# Calculated volume per atom and density for crystals of two elements

Calculations with PBE+D3(BJ) in VASP 6.6.1 supplied the volume per atom and density shown for the 13 crystals of two elements in this table. The mean atomic mass needs no calculation of this kind, since it is fixed by the formula of each crystal.

```
crystal,structure,volume per atom (Å³),mean atomic mass (u),density (g/cm³)
HgTe,P3_121,30.34,164.1,8.98
RbRe3,Fm-3m,16.73,161.0,15.98
Ta3N4,P-3m1,11.95,85.6,11.89
CsCl,rock salt,42.27,84.2,3.31
Al2Au,antifluorite,17.90,83.6,7.76
LiY3,Fm-3m,28.12,68.4,4.04
Sb2O3,Fd-3m,16.83,58.3,5.75
In2O3,Ia-3,13.40,55.5,6.88
SnO2,fluorite,11.16,50.2,7.47
NbSi2,P6_222,14.20,49.7,5.81
CoO,R3m,11.07,37.5,5.62
Al2O3,Pnnm,13.12,20.4,2.58
Si3N4,Fd-3m,8.26,20.0,4.03
```

Crystals with a higher density tend to have a higher mean atomic mass as well, though the trend is not strict. Compare SnO2 with CsCl. The former has the higher density, 7.47 g/cm³ against 3.31 g/cm³, but its mean atomic mass is lower, 50.2 u against 84.2 u. The atoms of CsCl are heavier than those of SnO2, yet CsCl is less dense. The explanation is the volume per atom, which is 42.27 Å³ for CsCl and only 11.16 Å³ for SnO2. A similar exception holds for NbSi2 compared with LiY3: with 5.81 g/cm³ against 4.04 g/cm³, NbSi2 has the higher density, but its mean atomic mass is lower, at 49.7 u as opposed to 68.4 u for LiY3. The lower density of LiY3 follows from its atoms taking up more room than those of NbSi2, 28.12 Å³ against 14.20 Å³ per atom, which outweighs their greater mass. At 15.98 g/cm³, the density of RbRe3 is the highest listed, whereas that of Al2O3, at 2.58 g/cm³, is the lowest.